The following table collects work function and density of states near the Fermi level for 16 films with (10-10) faces that contain gallium. These are calculated values, obtained with PBEsol using VASP.

| crystal | crystal structure | film | work function (eV) | DOS within 0.2 eV of the Fermi level (states/eV per atom) |
|---|---|---|---|---|
| Al7Ga2Pt6(10-10) | – | 11 Å, Ga at the surface | 4.8 | 0.320 |
| GaB2P3(10-10) | – | 8 Å, Ga at the surface | 4.5 | 0.344 |
| Al4Ga5Sn(10-10) | – | 8 Å, Sn at the surface | 4.1 | 0.393 |
| Ga4In2Au3(10-10) | P-3m1 | 7.7 Å | 4.2 | 0.447 |
| LiTa6Ga2C3(10-10) | – | 8 Å, Li at the surface | 3.5 | 0.542 |
| Y3Ga3Pd2Pt4(10-10) | – | 11 Å, Pd at the surface | 3.6 | 0.542 |
| Y3Ga3Au2Pt4(10-10) | – | 11 Å, Au at the surface | 3.7 | 0.553 |
| Ta6Ga2InC3(10-10) | – | 8 Å, In at the surface | 4.3 | 0.565 |
| Y3Ga3Ni2Pt4(10-10) | – | 11 Å, Ni at the surface | 3.5 | 0.579 |
| Ta2GaC(10-10) | – | 8 Å, Ga at the surface | 4.4 | 0.588 |
| HfGaCo(10-10) | P-62m | 11.9 Å | 4.2 | 0.737 |
| Ga2Fe5Ge3(10-10) | – | 7 Å, Ga at the surface | 4.5 | 0.777 |
| TiGaNi(10-10) | P-62m | 11.6 Å | 4.3 | 0.880 |
| Ti4GaTl(10-10) | – | 8 Å, Tl at the surface | 4.1 | 1.334 |
| Ti4GaAg(10-10) | – | 8 Å, Ag at the surface | 3.7 | 1.456 |
| Ti2Ga(10-10) | P6_3/mmc | 11.6 Å | 3.9 | 1.492 |

For these crystals the work function does not follow the density of states near the Fermi level in any clear way. The density of states near the Fermi level of Ti2Ga(10-10), 1.492 states/eV per atom, is the highest in the table, while that of Al7Ga2Pt6(10-10), 0.320 states/eV per atom, is the lowest. On average, the density of states near the Fermi level is 1.290 states/eV per atom for the 4 crystals that contain titanium and 0.532 states/eV per atom for the rest. Y3Ga3Ni2Pt4(10-10) and Ta2GaC(10-10) have nearly the same density of states near the Fermi level (0.579 states/eV per atom and 0.588 states/eV per atom), but clearly different work functions: 3.5 eV and 4.4 eV.